Below are calculated ionisation energy and band gap for 11 films that contain indium. Method: PBE+D4, program: CP2K. Structures: relaxed earlier with PBEsol, then used as they were.

| crystal | crystal structure | film | ionisation energy (eV) | band gap (eV) |
|---|---|---|---|---|
| Al2In3As4N(010) | R3m | 4.0 Å | 5.41 | 1.68 |
| InP(110) | zinc blende | 6.2 Å | 5.32 | 0.62 |
| InAlN2(11-20) | P3m1 | 9.9 Å | 5.32 | 1.09 |
| Al2InAs2P(010) | Cm | 8.1 Å | 5.26 | 1.27 |
| In3AsP2(100) | I-4m2 | 8.4 Å | 5.15 | 1.14 |
| AlInTeC(11-20) | R3m | 3.6 Å | 5.00 | 0.97 |
| In2AsN(11-20) | P3m1 | 5.8 Å | 4.92 | 0.37 |
| InAs(110) | zinc blende | 8.6 Å | 4.89 | 0.88 |
| GaIn4As5(11-20) | R3m | 8.5 Å | 4.80 | 0.96 |
| Ga2InSb2As(11-20) | P3m1 | 8.6 Å | 4.55 | 0.75 |
| InCuO2(11-20) | P6_3/mmc | 8.3 Å | 4.45 | 0.15 |

Of all the crystals here, InCuO2(11-20) has the lowest ionisation energy, 4.45 eV, and Al2In3As4N(010) the highest, 5.41 eV. As a rule, though with exceptions, the band gap is larger where the ionisation energy is higher.

Compare InP(110) and AlInTeC(11-20): InP(110) has an ionisation energy of 5.32 eV and AlInTeC(11-20) one of 5.00 eV, so InP(110) has the higher ionisation energy. Its band gap is smaller, though: 0.62 eV for InP(110), 0.97 eV for AlInTeC(11-20). 4 of the crystals contain aluminium. Their ionisation energy averages 5.25 eV, while the others come to 4.87 eV.